**Data on volumes per atom for crystals of space group Pnma**

The table below holds the volumes per atom of 9 crystals of space group Pnma, obtained from PBE calculations performed in CP2K. The mean atomic mass requires no calculation, as the formula determines it.

| crystal | volume per atom (Å³) | mean atomic mass (u) |
|---|---|---|
| HfPdSi | 16.27 | 104 |
| HfCdO3 | 12.65 | 68 |
| WSbO5 | 17.51 | 55 |
| VCoSi | 11.98 | 46 |
| TiCoSi | 13.03 | 45 |
| TiNiSi | 13.25 | 45 |
| Al2SnO5 | 12.11 | 32 |
| Al2GeO5 | 11.33 | 26 |
| Al2SiO5 | 10.67 | 20 |

Crystals with a higher mean atomic mass tend to have a larger volume per atom as well. Compared with TiNiSi, HfCdO3 has a higher mean atomic mass, 68 u against 45 u, and nevertheless a smaller volume per atom, 12.65 Å³ against 13.25 Å³. Among these crystals, the volume per atom of WSbO5 is largest, at 17.51 Å³. That of Al2SiO5 is smallest, at 10.67 Å³.